Calculations with r2SCAN+D3(BJ)-ATM in the unnamed code yielded the band gap and density of 11 crystals of two elements, which are listed below.

```
crystal    structure  band gap (eV)  density (g/cm³)
CaO        rock salt          4.196            3.413
NbBr4           C2/m          1.074            4.672
GaSb     zinc blende          0.512            5.588
InAs     zinc blende          0.148            5.594
BSb      zinc blende          0.849            6.153
Cu3N       ReO3 type          0.200            6.320
ZrAs       rock salt          0.000            6.852
MoO2        fluorite          1.329            7.156
YbSe       rock salt          0.000            8.617
Ag5Sn            R32          0.000           10.137
NbW        CsCl type          0.000           13.752
```

The density is highest for NbW (13.752 g/cm³) and lowest for CaO (3.413 g/cm³). In general, a larger band gap is accompanied by a lower density. One departure from the trend involves MoO2 and InAs: MoO2 has the larger band gap of the two (1.329 eV versus 0.148 eV) but the higher density (7.156 g/cm³ versus 5.594 g/cm³).